The entries in the table are the maximum atomic spin moment and maximum gap near the Fermi level of 7 point defects in crystals that contain silicon, computed with PBE in SIESTA. The atomic positions and cell shapes had already been relaxed with r2SCAN before the present calculations.

| crystal | crystal structure | defect | max. spin moment of an atom (μB) | max. gap near the Fermi level (eV) |
|---|---|---|---|---|
| Si3N4 | I-43d | Ga-doped, cell of 28 atoms | 0.097 | 3.868 |
| ScInSi2O7 | C2 | Cd-doped, cell of 44 atoms | 0.142 | 3.619 |
| Mg2SiGeN4 | I-4 | Mg vacancy (site 2 of 2), cell of 39 atoms | 0.346 | 2.780 |
| SiGeO4 | C2 | F interstitial, cell of 37 atoms | 0.525 | 3.617 |
| SiGe3O8 | P2/m | Ge vacancy (site 2 of 2), cell of 47 atoms | 0.587 | 2.196 |
| SiGe5N8 | I-4 | Ge vacancy (site 2 of 2), cell of 27 atoms | 0.644 | 1.397 |
| Si3Ge3N8 | C2 | Nb-doped, cell of 28 atoms | 0.680 | 2.095 |

As a rule, though not always, a crystal with a larger maximum atomic spin moment has a smaller maximum gap near the Fermi level. The F interstitial in SiGeO4 and the Mg vacancy in Mg2SiGeN4 go against this trend. The F interstitial in SiGeO4 has the larger maximum atomic spin moment of the two (0.525 μB against 0.346 μB), yet its maximum gap near the Fermi level, 3.617 eV, is larger than that of the Mg vacancy in Mg2SiGeN4, 2.780 eV. Of the crystals listed, Ga-doped Si3N4 has the largest maximum gap near the Fermi level, 3.868 eV, and the Ge vacancy in SiGe5N8 the smallest, 1.397 eV.